Computed longitudinal speed of sound, Poisson's ratio and lattice parameter a of selected crystals of space group R3

This table gives calculated values of the longitudinal speed of sound, Poisson's ratio and lattice parameter a for 11 crystals of space group R3. All calculations were carried out with SevenNet-l3i5 in SevenNet 0.13.0.

| crystal | longitudinal speed of sound (km/s) | Poisson's ratio | a (Å) |
|---|---|---|---|
| TiFe2BiO6 | 5.215 | 0.3902 | 5.35 |
| Co3IrSi3Ge | 5.144 | 0.3362 | 6.43 |
| ScGa3O6 | 7.129 | 0.3228 | 5.14 |
| MgZnGe2O6 | 6.886 | 0.3087 | 5.03 |
| ScAlGa2O6 | 7.790 | 0.3072 | 5.08 |
| Lu2ScAlO6 | 6.111 | 0.3061 | 5.36 |
| CaSc2HfO6 | 6.752 | 0.3032 | 5.50 |
| LuSc2AlO6 | 6.966 | 0.2955 | 5.30 |
| ZrHf3Zn4O12 | 5.611 | 0.2952 | 5.35 |
| Al3InO6 | 8.292 | 0.2770 | 5.00 |
| YAlO3 | 7.117 | 0.2770 | 5.20 |

Of the crystals in the table, Co3IrSi3Ge has the largest lattice parameter a (6.43 Å) and Al3InO6 the smallest lattice parameter a (5.00 Å). As the longitudinal speed of sound becomes higher, the lattice parameter a mostly becomes smaller, with some exceptions.

Compare CaSc2HfO6 with TiFe2BiO6: CaSc2HfO6 has the higher longitudinal speed of sound (6.752 km/s against 5.215 km/s) but the larger lattice parameter a (5.50 Å against 5.35 Å). ScGa3O6 and MgZnGe2O6 also go against the trend. The longitudinal speed of sound of ScGa3O6 is higher than that of MgZnGe2O6 (7.129 km/s and 6.886 km/s respectively), but the lattice parameter a of ScGa3O6, at 5.14 Å, is larger than the 5.03 Å found for MgZnGe2O6.

Bear in mind that these calculations say nothing about whether every crystal here can be synthesised. Some are known only as computed structures.